### Results for crystals of two elements (basal-plane Drude plasma energy, density and c-axis product of resistivity and mean free path)

For this table I ran the unnamed code with PBEsol on 8 crystals of two elements and took their basal-plane Drude plasma energy, density and c-axis product of resistivity and mean free path from the output.

| crystal | structure | basal-plane Drude plasma energy (eV) | density (g/cm³) | c-axis product of resistivity and mean free path (×10⁻¹⁶ Ω m²) |
|---|---|---|---|---|
| TaAs2 | I4/mmm | 8.4 | 11.237 | 7.698 |
| CsO2 | I4/mmm | 1.4 | 4.107 | 8.047 |
| NiCu2 | I4/mmm | 6.4 | 9.405 | 8.443 |
| Li5Y | P6/mmm | 3.7 | 1.593 | 10.883 |
| VSb2 | I4/mcm | 3.0 | 8.361 | 11.791 |
| Ti3Ag | I4/mmm | 4.0 | 6.350 | 15.671 |
| AlRu | P3m1 | 4.5 | 7.518 | 23.570 |
| KAu2 | P6/mmm | 5.3 | 8.734 | 97.785 |

I see a general trend: a higher basal-plane Drude plasma energy usually comes with a higher density. I'd point out Ti3Ag and VSb2 as a counterexample. Ti3Ag has a basal-plane Drude plasma energy of 4.0 eV and VSb2 one of 3.0 eV, while their densities are 6.350 g/cm³ and 8.361 g/cm³, so the density of Ti3Ag is lower. The density ranges from 1.593 g/cm³ for Li5Y up to 11.237 g/cm³ for TaAs2.